Net spin moments per atom in a set of crystals of two elements

In the following table I have gathered the net spin moments per atom of 7 crystals of two elements, which were obtained from PBE calculations carried out in SIESTA. For the structures, I used geometries that had been relaxed earlier with PBEsol. It should be said that the mean atomic mass does not come from the calculations but simply from the formula of each crystal.

| crystal | structure | mean atomic mass (u) | net moment per atom (μB) |
|---|---|---|---|
| Al2Ni3 | P4/mmm | 46.0 | 0.0 |
| Fe3Co5 | Amm2 | 57.8 | 1.9 |
| Mn3Co5 | P3m1 | 57.4 | 0.5 |
| V2O3 | R-3c | 30.0 | 0.4 |
| FePd | CsCl type | 81.1 | 1.7 |
| Co5Ru3 | P3m1 | 74.7 | 0.8 |
| CoPd | P3m1 | 82.7 | 1.1 |

At 1.9 μB, the net spin moment per atom of Fe3Co5 is the largest in the table, whereas Al2Ni3 has the smallest net spin moment per atom, with 0.0 μB. Crystals with a larger net spin moment per atom tend to have a higher mean atomic mass as well, although this is a general tendency and not a strict rule. Not all crystals fit this pattern, as the case of Fe3Co5 and CoPd shows: the net spin moment per atom of Fe3Co5 is larger (1.9 μB against 1.1 μB), while its mean atomic mass is lower (57.8 u against 82.7 u).